The table below lists the electron affinity, ionisation energy and minimum direct gap of 8 films with (001) faces, all of which I calculated with PBEsol in VASP.

| crystal | crystal structure | film | electron affinity (eV) | ionisation energy (eV) | minimum direct gap (eV) |
|---|---|---|---|---|---|
| NaH(001) | rock salt | 16.8 Å | 0.9 | 4.15 | 3.8 |
| YbPbTe2(001) | – | 12 Å, Pb at the surface | 3.6 | 4.28 | 0.9 |
| Ta3N5(001) | Cmcm | 10.2 Å | 3.6 | 4.77 | 1.3 |
| Sn(001) | diamond | 4.9 Å, H-capped | 3.7 | 5.41 | 1.7 |
| Zr2N2O(001) | – | 8 Å, O at the surface | 3.7 | 5.43 | 2.0 |
| PbI2(001) | rutile | 11.8 Å | 4.0 | 5.86 | 1.9 |
| Bi2O3(001) | P-42_1c | 5.5 Å | 4.0 | 6.45 | 2.5 |
| TiO2(001) | C2/m | 6.3 Å | 4.4 | 6.93 | 2.8 |

Where one crystal has a higher ionisation energy than another, its electron affinity is usually larger too. The largest electron affinity in the table belongs to TiO2(001) (4.4 eV), the smallest to NaH(001) (0.9 eV).